## Computed maximum shift of a host atom and outward shift of the neighbours for a set of aluminium vacancies in crystals that contain arsenic

The following table contains calculated maximum shift of a host atom and outward shift of the neighbours for 12 aluminium vacancies in crystals that contain arsenic. All calculations used PBEsol and were run in the unnamed code.

| crystal | crystal structure | defect | max. shift of a host atom (Å) | mean outward shift of neighbours (Å) |
|---|---|---|---|---|
| Al8SbAs7 | C2 | Al vacancy (site 2 of 4), cell of 31 atoms | 0.83 | -0.4 |
| Al2Ga3As5 | R3m | Al vacancy (site 1 of 2), cell of 39 atoms | 0.34 | -0.2 |
| Al3Ga4InSb6As2 | Pm | Al vacancy (next to 2 As and 2 Sb), cell of 31 atoms | 0.58 | -0.3 |
| AlBSbAs | P1 | Al vacancy (site 3 of 4), cell of 47 atoms | 0.51 | -0.3 |
| Ga3AlAs4 | P-43m | Al vacancy, cell of 63 atoms | 0.29 | -0.3 |
| AlAs | wurtzite | Al vacancy, cell of 71 atoms | 0.32 | -0.2 |
| Al2Ga3InAs4P2 | P1 | Al vacancy (site 1 of 4), cell of 23 atoms | 0.53 | -0.3 |
| AlIn2As2P | Imm2 | Al vacancy, cell of 29 atoms | 0.40 | -0.2 |
| Al2GaB2As5 | Imm2 | Al vacancy (site 2 of 2), cell of 49 atoms | 0.42 | -0.3 |
| Al3GaAs3P | Pm | Al vacancy (next to 4 As), cell of 31 atoms | 0.31 | -0.3 |
| Al6Sb3As2P | Pm | Al vacancy (site 5 of 6), cell of 47 atoms | 0.59 | -0.4 |
| Al4Ga4As5P3 | Pm | Al vacancy (site 4 of 4), cell of 31 atoms | 0.27 | -0.1 |

The values of maximum shift of a host atom span the interval between 0.27 Å, for the Al vacancy in Al4Ga4As5P3, and 0.83 Å, for the Al vacancy in Al8SbAs7. In most cases, a crystal whose maximum shift of a host atom is larger has an outward shift of the neighbours that is smaller. The trend does not hold for the Al vacancy in AlIn2As2P and the Al vacancy in Ga3AlAs4. The maximum shift of a host atom is larger for the Al vacancy in AlIn2As2P (0.40 Å) than for the Al vacancy in Ga3AlAs4 (0.29 Å), but the outward shift of the neighbours of the Al vacancy in AlIn2As2P, -0.2 Å, is larger than the -0.3 Å of the Al vacancy in Ga3AlAs4.